### Results for gap between filled and empty levels and maximum atomic spin moment of point defects in crystals that contain scandium

The gap between filled and empty levels and maximum atomic spin moment of 12 point defects in crystals that contain scandium have been calculated with PBEsol, using SIESTA. The results are collected in the following table. Relaxation of the crystal structures was carried out earlier with r2SCAN.

```
crystal     crystal structure                                      defect  gap between filled and empty levels (eV)  max. spin moment of an atom (μB)
ScZnInO4                  R3m                Zn vacancy, cell of 27 atoms                                      0.18                               0.5
ScInSi2O7                  C2                  Cd-doped, cell of 44 atoms                                      0.00                               0.1
ScAl2GaO6                  R3  Al vacancy (site 1 of 2), cell of 39 atoms                                      0.00                               0.5
LuScAl2O6               P-3m1                   N-doped, cell of 30 atoms                                      0.00                               0.6
Sc2Si2O7                 C2/m                                    16.7% Pb                                      0.23                               0.3
LaY2Sc3O9                  Cm                  Ca-doped, cell of 30 atoms                                      0.05                               0.4
ScBiO3                    R3c                  Pb-doped, cell of 30 atoms                                      0.06                               0.2
ScZnGaO4                  R3m                   N-doped, cell of 28 atoms                                      0.00                               0.6
YScTa2O8                   P2  Ta vacancy (site 1 of 2), cell of 23 atoms                                      0.04                               0.8
Sc3Al3WO12                 R3                Al vacancy, cell of 37 atoms                                      0.82                               0.7
Sc2AlGaO6                  R3                  Si-doped, cell of 40 atoms                                      0.00                               0.1
Sc3AlIn2N6               P31m            N interstitial, cell of 37 atoms                                      0.26                               0.4
```

No consistent trend of the maximum atomic spin moment with the gap between filled and empty levels could be identified in the table.